### Density and mean nearest-neighbour distance of crystals of three elements

The 16 crystals of three elements in the table below were treated with PET-OMat-S+D3(BJ) in UPET, and their calculated density and mean nearest-neighbour distance are listed. The column for mean atomic mass requires no calculation, since it is fixed by the formula of each crystal.

| crystal | mean atomic mass (u) | density (g/cm³) | mean nearest-neighbour distance (Å) |
|---|---|---|---|
| HfSn3O8 (C2/m) | 55.22 | 7.357 | 2.0777 |
| Y4Sb2Se3 (P-43m) | 92.90 | 4.389 | 2.8788 |
| InBiSe3 (R3m) | 112.14 | 7.012 | 2.7987 |
| Bi2Se2S (R-3m) | 121.59 | 7.398 | 2.8752 |
| CuCrO2 (C2/m) | 36.88 | 5.468 | 1.8846 |
| BiSBr (Pnma) | 106.98 | 6.621 | 2.7661 |
| Cs3Bi7Se12 (Cm) | 127.69 | 6.462 | 2.9608 |
| Li7NbO6 (R3) | 16.96 | 3.103 | 1.9001 |
| Mo2SeS3 (Imm2) | 61.18 | 5.636 | 2.4169 |
| Sc3AlN4 (C2/m) | 27.23 | 4.271 | 2.1306 |
| Ca2HN (P-3m1) | 23.79 | 2.515 | 2.4441 |
| MgTa2O6 (P4_2/mnm) | 53.58 | 7.712 | 1.9988 |
| YScN2 (P4/mmm) | 40.47 | 5.209 | 2.3399 |
| WMo3Se8 (Imm2) | 91.95 | 7.700 | 2.5274 |
| SrZrO3 (R3m) | 45.37 | 5.255 | 2.1814 |
| Al3InN4 (P3m1) | 31.47 | 4.490 | 1.9125 |

The largest mean nearest-neighbour distance in the table is that of Cs3Bi7Se12 (2.9608 Å), and the smallest is that of CuCrO2 (1.8846 Å). In general, the mean nearest-neighbour distance tends to be larger where the mean atomic mass is higher. The comparison of MgTa2O6 with Ca2HN runs counter to this trend. Although MgTa2O6 has the higher mean atomic mass of the two (53.58 u against 23.79 u), its mean nearest-neighbour distance is smaller (1.9988 Å against 2.4441 Å).